The substitution energy and change in volume per atom of 13 point defects in crystals that contain indium were calculated with rVV10 in the unnamed plane-wave code and are gathered in the table that follows.

| crystal | crystal structure | defect | substitution energy (eV) | change in volume (%) |
|---|---|---|---|---|
| InSbTe2S | R3m | P-doped, cell of 35 atoms | 0.7 | -1.461 |
| InBi3Se6 | Cm | Ge-doped, cell of 30 atoms | 0.7 | -1.371 |
| In3Se4 | R-3m | S-doped, cell of 28 atoms | -0.3 | -0.744 |
| In3Te4 | R-3m | Cd-doped, cell of 28 atoms | 0.1 | -0.693 |
| Zn3In2Te6 | P3m1 | Cd-doped, cell of 33 atoms | -0.2 | -0.239 |
| GaIn3Se3S | P3m1 | Si-doped, cell of 32 atoms | 1.5 | 0.045 |
| Zn2In2S5 | R3m | P-doped, cell of 36 atoms | 2.1 | 0.082 |
| In2Te3 | R-3m | Sc-doped, cell of 35 atoms | -2.0 | 0.329 |
| InSbS | C2/m | Se-doped, cell of 36 atoms | 0.3 | 0.499 |
| Ga3InSe4 | P3m1 | Sn-doped, cell of 32 atoms | 0.9 | 0.813 |
| ScInTe3 | Cmc2_1 | Lu-doped, cell of 30 atoms | -0.2 | 0.947 |
| InSe | P-6m2 | Y-doped, cell of 32 atoms | -1.4 | 1.446 |
| In2SeS | R3m | Sb-doped, cell of 32 atoms | 2.0 | 2.424 |

The change in volume per atom ranges from -1.461 % for P-doped InSbTe2S to 2.424 % for Sb-doped In2SeS. Across these crystals, knowing the change in volume per atom says little about the substitution energy.

The defect energies are for neutral defects, where atoms are exchanged with the pure elements.